## Band gap and electron affinity in films that contain bismuth

The band gap and electron affinity of 13 films that contain bismuth were calculated with PBE in Quantum ESPRESSO and are tabulated below.

\begin{tabular}{lrrrr}
\hline
crystal & crystal structure & film & band gap (eV) & electron affinity (eV) \\
\hline
In6BiSb3As2(11-20) & – & 7 Å, As at the surface & 0.4 & 4.33 \\
BiSb(010) & P2\_1/m & 11.2 Å & 0.2 & 4.31 \\
Al3Ga3Bi2SbAs3(010) & Cm & 19.2 Å & 0.3 & 3.98 \\
Ba3BiN(10-10) & P6\_3/mmc & 20.2 Å & 0.5 & 2.57 \\
Ga4BiSbP2(11-20) & – & 8 Å, Bi at the surface & 1.0 & 3.66 \\
Bi2SeO2(101) & I4/mmm & 3.7 Å & 1.7 & 3.43 \\
Ga5BiSb4(11-20) & R3m & 8.9 Å & 0.4 & 4.02 \\
CuBiTeSe(010) & Pmc2\_1 & 4.4 Å & 0.8 & 3.77 \\
AgBiO2(110) & Pmc2\_1 & 7.0 Å & 1.2 & 2.75 \\
NaBiSeS(11-20) & R3m & 6.2 Å & 0.8 & 3.94 \\
Li3Bi(0001) & P6\_3/mmc & 8.5 Å & 0.9 & 2.15 \\
Ge2BiSbTe5(010) & Cm & 12.3 Å & 0.7 & 4.02 \\
Na2BiSbO4(100) & C2 & 11.8 Å & 1.6 & 3.88 \\
\hline
\end{tabular}

Among these crystals the electron affinity is largest for In6BiSb3As2(11-20) (4.33 eV) and smallest for Li3Bi(0001) (2.15 eV). In most cases the band gap is smaller where the electron affinity is larger.

The tendency does not hold for Na2BiSbO4(100) and Ba3BiN(10-10): the electron affinity of Na2BiSbO4(100) is larger (3.88 eV against 2.57 eV), while its band gap is larger (1.6 eV against 0.5 eV). The mean electron affinity is 4.03 eV for the 7 crystals that contain antimony and 3.10 eV for the remainder. The electron affinity of NaBiSeS(11-20) (3.94 eV) is close to that of Na2BiSbO4(100) (3.88 eV), while the band gap is 0.8 eV and 1.6 eV respectively.